## Calculated minimum direct gaps of crystals that contain zinc

We calculate the minimum direct gaps of 9 crystals that contain zinc with PBE, using ABINIT 10.8.3, and collect the results in the table below. The column with the mean atomic mass follows from the formula and does not depend on the calculations.

| crystal | structure | minimum direct gap (eV) | mean atomic mass (u) |
|---|---|---|---|
| MgZnSi2N4 | Pc | 3.879 | 25.24 |
| MgZn2O3 | P6_3mc | 1.405 | 33.84 |
| ZnSnO3 | R32 | 1.106 | 46.42 |
| ZnGeP2 | I-42d | 1.187 | 49.99 |
| MgZn5Cd2S8 | P3m1 | 1.597 | 52.03 |
| ZnSnO2 | P3m1 | 0.828 | 54.02 |
| MgZn5Cd2Se8 | P3m1 | 0.874 | 75.49 |
| MgZn5Cd2Te8 | P3m1 | 0.883 | 99.80 |
| ZnCd2Te3 | P3m1 | 0.576 | 112.17 |

In general, a larger minimum direct gap goes with a lower mean atomic mass in this table. The tendency breaks for MgZn5Cd2S8 and ZnSnO3. With 1.597 eV against 1.106 eV, the minimum direct gap of MgZn5Cd2S8 is larger, yet its mean atomic mass (52.03 u) is higher than that of ZnSnO3 (46.42 u). MgZn5Cd2Te8 likewise departs from the pattern when you set it beside ZnSnO2. Its minimum direct gap is larger (0.883 eV versus 0.828 eV), but its mean atomic mass is higher, with 99.80 u against 54.02 u. The minimum direct gap is largest for MgZnSi2N4, at 3.879 eV, and smallest for ZnCd2Te3, at 0.576 eV. Take the series MgZn5Cd2S8 1.597 eV, MgZn5Cd2Se8 0.874 eV, MgZn5Cd2Te8 0.883 eV: one element moves down its group, and the minimum direct gap shows no uniform rise or fall.